Crystals of space group Fm-3m: computed Poisson's ratio and band gap

The table below covers 6 crystals of space group Fm-3m. Its columns give the Poisson's ratio and band gap. None of these values was measured. They come from PBE calculations in Quantum ESPRESSO 7.5.

| crystal | Poisson's ratio | band gap (eV) |
|---|---|---|
| Ta3Au | 0.3723 | 0.000 |
| Cs2GeF6 | 0.3233 | 6.008 |
| K2ReBr6 | 0.2928 | 1.050 |
| RbKMg2F6 | 0.2356 | 6.933 |
| La6AlInN2 | 0.2348 | 0.000 |
| Sr6BiPN2 | 0.1719 | 0.447 |

RbKMg2F6 (0.2356) and La6AlInN2 (0.2348) are nearly level in the Poisson's ratio. In the band gap they are clearly apart, at 6.933 eV and 0.000 eV. The Poisson's ratio and the band gap do not follow each other in any clear way in this set.